Maximum zone-centre phonon frequency without LO shift, elastic constant C11 and bulk modulus across a set of crystals that contain nitrogen

The 16 crystals that contain nitrogen in the following table are characterised by their maximum zone-centre phonon frequency without LO shift, elastic constant C11 and bulk modulus, each value being the result of a calculation with MACE-MPA-0 in MACE.

```
crystal      structure  max. phonon at Γ, no LO shift (cm⁻¹)  C11 (GPa)  bulk modulus (GPa)
NbMoN2            P321                                 538.5     366.99              314.25
NbVCN             P3m1                                 521.4     476.58              297.93
Nb4AlN5           R-3m                                 679.5     402.74              291.43
ZrHf4N5           I4/m                                 486.0     480.78              275.22
Zr2HfNbN4          R3m                                 483.1     413.86              269.50
ZrTi3TaN5         I4mm                                 588.3     448.94              264.43
Hf2V2N3            R3m                                 513.1     390.37              229.69
Hf3N4            Fd-3m                                 691.4     277.69              200.22
Ti3N2             R-3m                                 535.6     406.00              199.86
Ti3NO3            R-3m                                 584.1     255.66              183.09
Sc5PN4            R-3m                                 590.6     312.37              163.18
MgWN2         P6_3/mmc                                 549.7     344.94              158.94
YIn2N3           P-3m1                                 493.2     273.45              149.15
Al3In3As2N4       P3m1                                 693.3     140.68              100.40
Al8P7N             R3m                                 673.9     141.77               97.56
AcN           wurtzite                                 352.2     103.92               56.56
```

The bulk moduli range from 56.56 GPa for AcN up to 314.25 GPa for NbMoN2. A tendency can be seen between the two properties, in that a higher elastic constant C11 usually comes with a higher bulk modulus.

Compare ZrTi3TaN5 and NbMoN2. Although the elastic constant C11 of ZrTi3TaN5 is higher (448.94 GPa against 366.99 GPa), its bulk modulus (264.43 GPa) is lower than the 314.25 GPa of NbMoN2. The 4 crystals that contain niobium have a mean bulk modulus of 293.28 GPa, whereas the others average 173.19 GPa.